## Point defects in crystals that contain oxygen compared by maximum atomic spin moment and maximum gap near the Fermi level

I ran PBEsol calculations in VASP for 12 point defects in crystals that contain oxygen, and the table collects the resulting maximum atomic spin moment and maximum gap near the Fermi level.

| crystal | crystal structure | defect | max. spin moment of an atom (μB) | max. gap near the Fermi level (eV) |
|---|---|---|---|---|
| Ba2H3NO6 | P-62m | H vacancy, cell of 23 atoms | 0.71 | 2.02 |
| Al2O3 | R-3 | 6.25% Ge | 0.36 | 3.59 |
| SiO2 | I4_1/amd | Ag-doped, cell of 30 atoms | 0.37 | 3.93 |
| Li3TaO4 | I-43m | Zn-doped, cell of 32 atoms | 0.36 | 3.19 |
| La2O3 | P-3m1 | N-doped, cell of 30 atoms | 0.44 | 3.06 |
| MgTiO3 | R-3 | 25% Nb | 0.39 | 3.44 |
| ScGaO3 | C2/m | 16.7% N | 0.54 | 2.08 |
| BaTiO3 | Pmm2 | 5.56% C, +1.5% biaxial strain in the (100) plane | 0.69 | 0.87 |
| BiFeO3 | R3c | Pb-doped, cell of 30 atoms | 3.60 | 0.22 |
| HfO2 | P2_1/c | 25% Cu | 0.34 | 3.56 |
| Ba2MgB2O6 | R-3m | 25% Si | 0.17 | 1.98 |
| BPO4 | I-4 | 12.5% Zn | 0.13 | 6.29 |

Crystals with a larger maximum atomic spin moment mostly turn out to have a smaller maximum gap near the Fermi level. The tendency does not hold for MgTiO3 with 25% Nb compared with Ba2MgB2O6 with 25% Si. Although the maximum atomic spin moment of MgTiO3 with 25% Nb is larger (0.39 μB against 0.17 μB), its maximum gap near the Fermi level, 3.44 eV, is larger than the 1.98 eV of Ba2MgB2O6 with 25% Si.

The 3 crystals that contain barium have a mean maximum gap near the Fermi level of 1.62 eV, the others one of 3.26 eV. If I sort the table by maximum gap near the Fermi level, BPO4 with 12.5% Zn comes out on top at 6.29 eV and Pb-doped BiFeO3 at the bottom at 0.22 eV.